The table below lists the bulk modulus and maximum zone-centre phonon frequency without LO shift of 9 crystals that contain niobium, calculated with PBEsol in VASP 6.6.1.

| crystal | bulk modulus (GPa) | max. phonon at Γ, no LO shift (cm⁻¹) |
|---|---|---|
| NbGa3 (I4/mmm) | 138 | 251.1 |
| HfNbSi2 (R-3m) | 144 | 388.2 |
| Ta4NbP5 (P-6m2) | 213 | 409.2 |
| HfNbN (P4/nmm) | 227 | 552.2 |
| NbGaN2 (P3m1) | 191 | 598.6 |
| NbMnC2 (P6_3/mmc) | 326 | 655.6 |
| Cs2TaNbO6 (P4/mmm) | 187 | 667.0 |
| TiNbCN (P-6m2) | 244 | 700.6 |
| NbGaPb2O6 (Amm2) | 128 | 703.0 |

At the top of the bulk modulus range sits NbMnC2 with 326 GPa. At the bottom is NbGaPb2O6 with 128 GPa. Maximum zone-centre phonon frequency without LO shift and bulk modulus do not appear to be related in any clear way here. NbMnC2 and Cs2TaNbO6 have nearly the same maximum zone-centre phonon frequency without LO shift (655.6 cm⁻¹ and 667.0 cm⁻¹) but clearly different bulk moduli (326 GPa and 187 GPa).